Below are gap between filled and empty levels and change in volume per atom for 10 iron-doped crystals. Every value comes from r2SCAN+rVV10 calculations done in the unnamed code.

\begin{tabular}{lrrrr}
\hline
crystal & crystal structure & defect & gap between filled and empty levels (eV) & change in volume (\%) \\
\hline
Cu2ZnSnS4 & I-42m & Fe-doped, cell of 32 atoms & 0.3 & -0.175 \\
BN & P6\_3/mmc & Fe-doped, cell of 48 atoms & 1.6 & 2.856 \\
SiC & P6\_3mc & Fe-doped, cell of 48 atoms & 0.8 & 0.153 \\
GeO2 & P4\_12\_12 & Fe-doped, cell of 24 atoms & 1.2 & 0.645 \\
GaCuSe2 & I-42d & Fe-doped, cell of 32 atoms & 0.2 & -0.226 \\
HfO2 & P4\_2/nmc & Fe-doped, cell of 48 atoms & 1.1 & 0.614 \\
Ge3N4 & P6\_3/m & Fe-doped, cell of 42 atoms & 0.1 & 0.282 \\
ZrPtTeS3 & P3m1 & Fe-doped, cell of 24 atoms & 0.0 & -0.379 \\
ZnAg2I4 & Pmn2\_1 & Fe-doped, cell of 28 atoms & 0.9 & -0.019 \\
RhP2 & P2\_1/c & Fe-doped, cell of 36 atoms & 0.0 & -1.165 \\
\hline
\end{tabular}

Of all entries, Fe-doped BN comes out with the largest change in volume per atom (2.856 %) and Fe-doped RhP2 with the smallest change in volume per atom (-1.165 %). Crystals with a larger gap between filled and empty levels tend to have a larger change in volume per atom as well, though not in every case. Not every pair follows the tendency. The gap between filled and empty levels of Fe-doped Cu2ZnSnS4 is larger than that of Fe-doped Ge3N4 (0.3 eV versus 0.1 eV), while its change in volume per atom of -0.175 % is smaller than the 0.282 % of Fe-doped Ge3N4.